Calculated with LAK in VASP 6.6.1, the volume per atom, density and band gap of 8 crystals of space group R-3m are summarized in the following table. The mean atomic mass is not a calculated quantity but follows directly from the chemical formula.

| crystal | volume per atom (Å³) | density (g/cm³) | band gap (eV) | mean atomic mass (u) |
|---|---|---|---|---|
| NaYS2 | 22.88 | 3.19 | 2.98 | 44.0 |
| NaYO2 | 13.95 | 4.28 | 5.19 | 36.0 |
| NaYSe2 | 26.13 | 4.29 | 2.51 | 67.5 |
| ZrTi6N7 | 10.15 | 5.57 | 0.00 | 34.0 |
| TiMoC2 | 10.42 | 6.69 | 0.00 | 42.0 |
| HfSiO4 | 9.41 | 7.96 | 2.34 | 45.1 |
| Hf5C2N3 | 12.13 | 13.12 | 0.00 | 95.8 |
| TaW6Mo | 16.45 | 17.41 | 0.00 | 172.5 |

Moving down the group in the series NaYO2 5.19 eV, NaYS2 2.98 eV, NaYSe2 2.51 eV, the band gap falls at every step. Crystals with a higher density tend to have a smaller band gap. Exceptions do occur. HfSiO4 has a higher density than ZrTi6N7 (7.96 g/cm³ against 5.57 g/cm³), yet its band gap is larger (2.34 eV against 0.00 eV). Although their densities are almost equal, 4.28 g/cm³ for NaYO2 and 4.29 g/cm³ for NaYSe2, the band gaps differ markedly: 5.19 eV against 2.51 eV. Of the crystals in the table, 3 contain sodium. Their mean band gap is 3.56 eV, whereas that of the others is 0.47 eV.